### Table of density of states near the Fermi level and work function, sheets that contain selenium

Below are density of states near the Fermi level and work function of 13 sheets that contain selenium. The values come from PBE calculations run in GPAW. The crystal structures used here had been relaxed with PBE+D3(BJ).

| crystal | form | DOS within 0.2 eV of the Fermi level (states/eV per atom) | work function (eV) |
|---|---|---|---|
| TaNbPdSe6 | 2 layers | 0.178 | 5.17 |
| TiSnSe4 | single layer | 0.208 | 5.58 |
| TiSnSe3S | 3 layers | 0.224 | 5.70 |
| ZrSnSe4 | 3 layers | 0.244 | 5.81 |
| TiSe2 | 2 layers | 0.280 | 5.36 |
| Hf3TaSe7S | single layer | 0.328 | 4.97 |
| TiSbTe2Se2 | 2 layers | 0.347 | 5.11 |
| HfNbSe4 | 3 layers | 0.428 | 5.04 |
| HfVSe4 | 2 layers | 0.437 | 5.37 |
| TaWSe4 | 2 layers | 0.559 | 5.34 |
| ZrMoSe4 | single layer | 0.559 | 5.60 |
| VSe2 | 2 layers | 0.710 | 4.97 |
| NbSe2 | 2 layers | 0.853 | 5.59 |

Work function and density of states near the Fermi level show no clear relation in this table.